### Results for crystals of space group P4_2/mnm: density and volume per atom

SevenNet-l3i5 calculations in SevenNet gave the density and volume per atom listed here for 18 crystals of space group P4_2/mnm. The mean atomic mass was not calculated but followed from the formula.

| crystal | density (g/cm³) | volume per atom (Å³) | mean atomic mass (u) |
|---|---|---|---|
| MgNb2O6 | 4.74 | 11.910 | 34 |
| VO2 | 4.45 | 10.309 | 28 |
| K2Zn6O7 | 4.71 | 13.697 | 39 |
| Ta2CuO6 | 8.20 | 11.731 | 58 |
| Ga3Co | 6.96 | 16.000 | 67 |
| CoF2 | 4.42 | 12.149 | 32 |
| V8N | 6.19 | 12.562 | 47 |
| SiO2 | 4.14 | 8.042 | 20 |
| Li2TiF6 | 2.89 | 11.216 | 20 |
| In3Co | 7.86 | 21.300 | 101 |
| In3Ru | 7.98 | 23.181 | 111 |
| ZnSe | 4.81 | 24.901 | 72 |
| MoO2 | 5.82 | 12.178 | 43 |
| Al3Co | 3.80 | 15.279 | 35 |
| LuCo4P2 | 9.06 | 12.380 | 68 |
| LuNi4P2 | 8.84 | 12.653 | 67 |
| HfO2 | 9.16 | 12.723 | 70 |
| CoSb2O6 | 6.28 | 11.701 | 44 |

A tendency showed between mean atomic mass and volume per atom: the two mostly rose together. The comparison of Ta2CuO6 with Al3Co ran the other way. With 58 u against 35 u, Ta2CuO6 had the higher mean atomic mass, yet its volume per atom of 11.731 Å³ was smaller than the 15.279 Å³ of Al3Co. Another exception was found for LuCo4P2 and K2Zn6O7. The mean atomic mass of LuCo4P2 was higher (68 u against 39 u for K2Zn6O7), but its volume per atom of 12.380 Å³ was smaller than the 13.697 Å³ of K2Zn6O7. The largest volume per atom was found for ZnSe, at 24.901 Å³. The smallest volume per atom was that of SiO2, at 8.042 Å³.